# Table of maximum atomic spin moment and formation energy: crystals that contain caesium

The maximum atomic spin moment and formation energy of 7 crystals that contain caesium were computed in VASP at the PBE+U level and are listed here.

| crystal | structure | max. spin moment of an atom (μB) | formation energy (eV/atom) |
|---|---|---|---|
| Cs3Mn2F9 | P6_3/mmc | 4.0 | −2.890 |
| CsVF5 | Pmc2_1 | 1.0 | −3.182 |
| CsMnCrF6 | Imma | 4.7 | −3.096 |
| CsCrOF3 | Pbam | 2.1 | −2.649 |
| CsRb2Mn2F9 | P6_3/mmc | 4.0 | −2.872 |
| Cs2CoC2O6 | Fdd2 | 2.7 | −1.936 |
| Cs2Co2As2O7 | Cm | 2.9 | −1.657 |

In this table, the formation energy and the maximum atomic spin moment show no clear relation. The 3 crystals that contain oxygen have a mean formation energy of −2.081 eV/atom, the others one of −3.010 eV/atom. The highest formation energy in the table belongs to Cs2Co2As2O7, at −1.657 eV/atom, and the lowest to CsVF5, at −3.182 eV/atom.